### Computed density of states near the Fermi level, maximum atomic spin moment, Fermi velocity and degree of spin polarisation near the Fermi level of elemental crystals

For 10 elemental crystals we calculated the density of states near the Fermi level, maximum atomic spin moment, Fermi velocity and degree of spin polarisation near the Fermi level with LDA in FLEUR, and the results are gathered in the table below. Before these calculations, all structures were relaxed with PBEsol.

| crystal | DOS within 0.2 eV of the Fermi level (states/eV per atom) | max. spin moment of an atom (μB) | mean Fermi velocity (×10⁵ m/s) | degree of spin polarisation (%) |
|---|---|---|---|---|
| Co (P6_3/mmc) | 1.0 | 1.589 | 3.036 | 56.89 |
| Co (bcc) | 1.6 | 1.713 | 2.902 | 81.35 |
| Gd (bcc) | 2.7 | 7.159 | 2.375 | 22.52 |
| Gd (hcp) | 2.6 | 7.070 | 1.902 | 29.81 |
| Pr (hcp) | 6.2 | 1.695 | 1.091 | 67.06 |
| Nd (bcc) | 7.8 | 3.532 | 0.907 | 90.67 |
| Nd (fcc) | 8.9 | 3.379 | 0.882 | 88.71 |
| Tb (hcp) | 8.2 | 5.836 | 0.636 | 80.86 |
| Nd (hcp) | 9.1 | 3.520 | 0.605 | 87.78 |
| Sm (hcp) | 11.7 | 5.809 | 0.462 | 88.80 |

Looking at the Fermi velocity, the values span from 0.462 ×10⁵ m/s for Sm to 3.036 ×10⁵ m/s for Co (P6_3/mmc). Crystals with a higher Fermi velocity mostly have a lower density of states near the Fermi level, although the trend is not strict. The tendency does not hold for Gd (bcc) and Gd (hcp). Although the Fermi velocity of Gd (bcc) is higher (2.375 ×10⁵ m/s against 1.902 ×10⁵ m/s), its density of states near the Fermi level is higher than that of Gd (hcp) (2.7 states/eV per atom against 2.6 states/eV per atom). Splitting the table helps here: the 3 crystals that contain neodymium reach a mean Fermi velocity of 0.798 ×10⁵ m/s, and the remaining ones 1.772 ×10⁵ m/s.